Summary of computed mean nearest-neighbour distance, shear modulus, transverse speed of sound and longitudinal speed of sound for crystals that contain germanium

Listed below are the mean nearest-neighbour distance, shear modulus, transverse speed of sound and longitudinal speed of sound of 9 crystals that contain germanium, each computed at the PET-MAD-S 1.6 level with UPET 0.3.1.

```
crystal           mean nearest-neighbour distance (Å)  shear modulus (GPa)  transverse speed of sound (km/s)  longitudinal speed of sound (km/s)
Cu4GeSnTe6 (Cm)                                  2.59                 20.8                               1.9                                3.62
Si2GeSn5 (I-42m)                                 2.66                 25.1                               2.2                                4.07
Si7Ge3Sn2 (Cm)                                   2.42                 42.9                               3.3                                5.71
Mg4SiGe (P4/nmm)                                 2.75                 47.5                               4.3                                6.88
Si2GeC (P-4m2)                                   2.06                 73.8                               4.3                                7.54
Hf5GeN8 (R-3m)                                   2.08                 93.9                               3.0                                5.85
Ge3N4 (I-43d)                                    1.84                110.3                               4.4                                7.81
W5Si2Ge (Ima2)                                   2.52                126.8                               2.9                                5.28
TaWSi3Ge (Cm)                                    2.63                142.3                               3.7                                5.95
```

The longitudinal speed of sound tended to be higher where the transverse speed of sound was higher, with some exceptions. An exception was Si7Ge3Sn2, whose transverse speed of sound of 3.3 km/s exceeded the 3.0 km/s of Hf5GeN8, while its longitudinal speed of sound of 5.71 km/s was lower than the 5.85 km/s of Hf5GeN8.